For each of 16 crystals of space group R3m, the table shows the elastic constant C33 and effective electron mass. These are calculated values (PBEsol, VASP 6.6.1).

| crystal | C33 (GPa) | electron mass (mₑ) |
|---|---|---|
| Li3VTe3S | 18.2 | 1.68 |
| AlGaSbP | 134.1 | 0.29 |
| BaPH | 47.0 | 0.43 |
| ZnCdTe2 | 81.1 | 0.07 |
| Mg3Al2O6 | 283.4 | 0.34 |
| NaAgBrCl | 42.5 | 0.29 |
| ScAl2GaN4 | 544.1 | 0.53 |
| AlGa3InP5 | 163.7 | 0.16 |
| MgZnO2 | 223.6 | 0.24 |
| MgZnCd2S4 | 107.7 | 0.16 |
| AlCdSbSe | 95.8 | 0.07 |
| Ga3AlAs4 | 142.3 | 0.04 |
| MgCdS2 | 93.6 | 0.19 |
| Li2Ag2BrCl3 | 60.0 | 0.34 |
| GaBP2 | 281.9 | 0.31 |
| Al3GaInP5 | 160.4 | 0.35 |

Of all entries, ScAl2GaN4 has the highest elastic constant C33 (544.1 GPa) and Li3VTe3S the lowest elastic constant C33 (18.2 GPa). In this set, the elastic constant C33 and the effective electron mass seem to vary independently of each other. In the table, 6 crystals contain gallium. Their mean elastic constant C33 is 237.8 GPa, compared with 105.3 GPa for the rest.